Listed below are the density, Poisson's ratio and Debye temperature of 13 crystals of space group Cm, as calculated with PET-MAD-S 1.6 using UPET.

| crystal | density (g/cm³) | Poisson's ratio | elastic Debye temperature (K) |
|---|---|---|---|
| Cd3Hg2Te4S | 6.41 | 0.357 | 147.1 |
| Mg2Cd3Te4S | 4.79 | 0.349 | 175.8 |
| Al3GaInSb5 | 4.78 | 0.277 | 245.1 |
| Al3GaBi2SbP | 5.33 | 0.258 | 259.6 |
| Be5HgTe6 | 5.71 | 0.253 | 266.1 |
| Al2Ga3InAs4N2 | 5.18 | 0.260 | 388.1 |
| Ta2NbWO6 | 10.79 | 0.279 | 467.2 |
| Al8GaInP10 | 2.81 | 0.256 | 482.1 |
| Al2GaIn2N5 | 5.64 | 0.275 | 582.0 |
| YSc2AlGaN5 | 5.14 | 0.264 | 664.7 |
| TaNb4N5 | 9.48 | 0.194 | 686.5 |
| HfTi5C3N3 | 6.70 | 0.223 | 778.9 |
| InB5N6 | 4.45 | 0.221 | 1022.8 |

A systematic dependence of the Debye temperature on the density cannot be identified from these data.